Results for crystals of three elements: bulk modulus and Young's modulus

This table holds bulk modulus and Young's modulus of 14 crystals of three elements, all worked out by calculation in SIESTA 5.4.2 with PBE+D3.

```json
[
  {"crystal": "Cs2GeF6", "structure": "Fm-3m", "bulk modulus (GPa)": 15.8, "Young's modulus (GPa)": 14.15},
  {"crystal": "Mg4TeSe3", "structure": "P-43m", "bulk modulus (GPa)": 45.5, "Young's modulus (GPa)": 39.11},
  {"crystal": "LiGaTe2", "structure": "I-42d", "bulk modulus (GPa)": 35.0, "Young's modulus (GPa)": 40.84},
  {"crystal": "LiBiO3", "structure": "R-3", "bulk modulus (GPa)": 70.4, "Young's modulus (GPa)": 72.41},
  {"crystal": "In5AsP4", "structure": "I-4", "bulk modulus (GPa)": 60.7, "Young's modulus (GPa)": 76.30},
  {"crystal": "AlGa3Sb4", "structure": "P-43m", "bulk modulus (GPa)": 51.5, "Young's modulus (GPa)": 76.65},
  {"crystal": "Al3GaSb4", "structure": "P-43m", "bulk modulus (GPa)": 53.4, "Young's modulus (GPa)": 77.80},
  {"crystal": "ZnGeAs2", "structure": "I-42d", "bulk modulus (GPa)": 70.0, "Young's modulus (GPa)": 96.70},
  {"crystal": "Al5As3P2", "structure": "R3m", "bulk modulus (GPa)": 75.8, "Young's modulus (GPa)": 108.47},
  {"crystal": "Ga4As3P", "structure": "P-43m", "bulk modulus (GPa)": 73.0, "Young's modulus (GPa)": 111.32},
  {"crystal": "MgSnN2", "structure": "R3m", "bulk modulus (GPa)": 109.1, "Young's modulus (GPa)": 127.09},
  {"crystal": "Al2PN", "structure": "R3m", "bulk modulus (GPa)": 113.0, "Young's modulus (GPa)": 141.07},
  {"crystal": "AlIn2N3", "structure": "I-4m2", "bulk modulus (GPa)": 142.1, "Young's modulus (GPa)": 163.32},
  {"crystal": "B2PN", "structure": "Amm2", "bulk modulus (GPa)": 157.6, "Young's modulus (GPa)": 200.15}
]
```

The lowest bulk modulus is that of Cs2GeF6, 15.8 GPa. The highest is that of B2PN, 157.6 GPa. On the whole, the bulk modulus is higher where the Young's modulus is higher. Not every pair follows the tendency. Al3GaSb4 has a higher Young's modulus than LiBiO3 (77.80 GPa and 72.41 GPa), but its bulk modulus is lower (53.4 GPa and 70.4 GPa). Mean bulk modulus: 130.4 GPa for the 4 crystals that contain nitrogen, 55.1 GPa for the rest.